Calculated volume per atom and density for crystals that contain cobalt

The table lists the volume per atom and density of 9 crystals that contain cobalt, calculated with PBEsol in VASP. The mean atomic mass is not a calculated result but follows from the formula.

| crystal | mean atomic mass (u) | volume per atom (Å³) | density (g/cm³) |
|---|---|---|---|
| Co3Ni2Si10 (Immm) | 38.34 | 12.61 | 5.05 |
| CdCoTe2 (R3m) | 106.64 | 27.62 | 6.41 |
| Be2Fe2CoNiSi2 (P-4m2) | 37.94 | 9.46 | 6.66 |
| AlInCo4B4 (Cmmm) | 42.08 | 9.48 | 7.37 |
| CoPdGe2 (P2_1) | 77.65 | 13.78 | 9.35 |
| CoNi8Ru3 (Pmmm) | 69.31 | 11.14 | 10.33 |
| Fe2CoPt (Pmm2) | 91.43 | 12.16 | 12.48 |
| Co5Au4Sn3 (P3m1) | 119.89 | 15.51 | 12.84 |
| CoPt3 (Cu3Au type) | 161.04 | 14.03 | 19.07 |

- The mean atomic mass tends to be higher where the density is higher.
- CoNi8Ru3 runs against this: its density is higher than that of CdCoTe2 (10.33 g/cm³ against 6.41 g/cm³), but its mean atomic mass is lower (69.31 u against 106.64 u).
- Since density is mean atomic mass over volume per atom, CdCoTe2 is less dense than CoNi8Ru3 when its larger volume per atom (27.62 Å³ against 11.14 Å³) outweighs its heavier atoms, which is the case here.
- The density averages 7.35 g/cm³ over the 3 crystals that contain nickel and 11.25 g/cm³ over all others.